Calculated density and volume per atom for crystals that contain tin

Calculated density and volume per atom for 13 crystals that contain tin (PBE+D3(BJ), VASP). The column of mean atomic mass was worked out from the formulae, not calculated.

```
crystal     structure  mean atomic mass (u)  density (g/cm³)  volume per atom (Å³)
Si4SnC7           P-6                    26              3.3                  13.2
Mg2SnBr6         C2/m                    72              4.1                  29.3
ZrHfTiSnS8       P2/m                    58              4.6                  21.0
NbSn3S8         P-6m2                    59              4.7                  20.9
SnO2           P3_221                    50              5.1                  16.3
NiSnH3           Cmcm                    36              5.4                  11.2
ZrSnO4          P-3m1                    46              5.5                  13.9
SnAs2P2I2         R3m                    83              5.6                  24.6
CuSn2O3          Cmm2                    58              5.8                  16.6
ReWSn2S8         P3m1                    72              6.1                  19.6
HfPt2SnS8        C2/m                    79              6.5                  20.1
WSnSe2N2         P4mm                    81              7.5                  18.0
In4Cu3Sn         P4mm                    96              8.2                  19.4
```

The highest density in the table is that of In4Cu3Sn (8.2 g/cm³), the lowest that of Si4SnC7 (3.3 g/cm³). On the whole, crystals with a higher mean atomic mass also have a higher density, though not without exception.

Mg2SnBr6 goes against this: its mean atomic mass is higher than that of ZrSnO4 (72 u against 46 u), yet its density of 4.1 g/cm³ is lower than the 5.5 g/cm³ of ZrSnO4. Why Mg2SnBr6 is less dense than ZrSnO4 despite its heavier atoms: each atom takes up more space (29.3 Å³ against 13.9 Å³). Since density is mass over volume per atom, that accounts for it.

Bear in mind that some of these crystals exist only on paper. Calculations like these do not show whether they can be made.